Crystals that contain sulfur: maximum zone-centre phonon frequency without LO shift and bulk modulus

This table covers 17 crystals that contain sulfur. Its columns give the maximum zone-centre phonon frequency without LO shift and bulk modulus. The numbers come from SevenNet-0+D3(BJ) calculations run in SevenNet.

```
crystal            max. phonon at Γ, no LO shift (cm⁻¹)  bulk modulus (GPa)
CsRbS (P4/nmm)                                   181.80                15.6
RbKS (P4/nmm)                                    180.56                19.3
Sn3Se4S2 (P-1)                                   256.47                32.4
Zr3HfSe6S2 (Pm)                                  304.67                33.4
PtSn2S6 (C2/m)                                   326.60                33.7
PtSnSe2S2 (C2/m)                                 296.46                34.6
HfSnSe2S2 (Pm)                                   292.03                37.4
Sn3Se5S (P3m1)                                   262.66                40.2
Zr2TiVS8 (P-3m1)                                 349.67                40.5
Sb2S3 (R-3m)                                     298.86                44.8
Mg2HgSeS2 (Imm2)                                 327.36                51.8
Mo2TeS3 (Imm2)                                   461.14                58.5
Zn5Te2Se2S (R3m)                                 275.57                60.8
Be2HgSeS2 (Imm2)                                 516.32                62.9
CrMoS4 (P-6m2)                                   425.90                81.5
ZrHf2SnS8 (I-42m)                                349.01               105.2
Ru2SnSeS2 (Pc)                                   373.59               108.3
```

There is a tendency in the table. Crystals with a higher bulk modulus generally show a higher maximum zone-centre phonon frequency without LO shift. It holds for most crystals, but not necessarily for all. Take Zn5Te2Se2S and PtSn2S6 as a counterexample. Their bulk modulus values are 60.8 GPa and 33.7 GPa. Their maximum zone-centre phonon frequency without LO shift values are 275.57 cm⁻¹ and 326.60 cm⁻¹. So Zn5Te2Se2S has the higher bulk modulus, but its maximum zone-centre phonon frequency without LO shift is lower.